For 11 crystals of space group Fm-3m that contain tin, the formation energy and band gap were calculated with r2SCAN, using GPAW 26.7.0, and are listed below. The mean atomic mass follows from the chemical formula and is not a result of the calculations.

| crystal | mean atomic mass (u) | formation energy (eV/atom) | band gap (eV) |
|---|---|---|---|
| Ba2ZrSnO6 | 58.1 | -3.0506 | 4.745 |
| Ca2TiSnO6 | 34.3 | -2.8475 | 3.661 |
| In2SnF6 | 51.4 | -2.3000 | 3.507 |
| ZrSnPb2O6 | 72.0 | -2.1359 | 3.004 |
| TiGe2SnO6 | 40.8 | -1.5798 | 2.174 |
| Mg2ZrSnO6 | 35.5 | -2.2384 | 1.724 |
| Tl2SnI6 | 143.2 | -0.6887 | 0.149 |
| BaSrSn6 | 117.2 | -0.3392 | 0.000 |
| SrCaSn2Se6 | 83.9 | -0.7515 | 0.000 |
| Sr2FeSnO6 | 44.6 | -2.3039 | 0.000 |
| In3Sn | 115.8 | 0.0625 | 0.000 |

In most cases, a larger band gap goes with a lower formation energy. TiGe2SnO6 and Sr2FeSnO6 depart from this tendency. The band gap of TiGe2SnO6 is larger (2.174 eV against 0.000 eV), but its formation energy is higher (-1.5798 eV/atom against -2.3039 eV/atom). Not all of these crystals are necessarily possible to make. Calculations of this type cannot decide that, and some exist only on paper.